# Single layers that contain bromine: calculated mean nearest-neighbour distance, band gap, electron affinity and ionisation energy

We calculated the mean nearest-neighbour distance, band gap, electron affinity and ionisation energy of 11 single layers that contain bromine with PBE, using GPAW, and the results are collected in the table.

```
crystal,mean nearest-neighbour distance (Å),band gap (eV),electron affinity (eV),ionisation energy (eV)
PbBrCl,2.98,2.86,4.26,7.12
Pb3BrCl5,2.95,2.98,4.27,7.25
CaBr2,2.93,5.02,2.59,7.61
Hg2SnBr6,2.87,1.67,4.80,6.46
SrCdBr4,2.87,3.17,4.18,7.35
BiSbBr6,2.85,2.55,4.32,6.87
In2PBr,2.68,0.30,5.34,5.64
Zn2SnBr6,2.67,2.76,3.58,6.34
Mg2Br3Cl,2.63,4.84,2.55,7.40
GaAuBr4,2.62,0.69,4.80,5.49
LiCuBr2,2.52,2.31,3.16,5.48
```

The largest band gap in the table belongs to CaBr2, at 5.02 eV, and the smallest to In2PBr, at 0.30 eV. The band gap and the ionisation energy tend to move together. A larger band gap usually comes with a higher ionisation energy, but not in every case. LiCuBr2 does not fit this tendency: its band gap is larger than that of In2PBr (2.31 eV against 0.30 eV), yet its ionisation energy is lower (5.48 eV against 5.64 eV).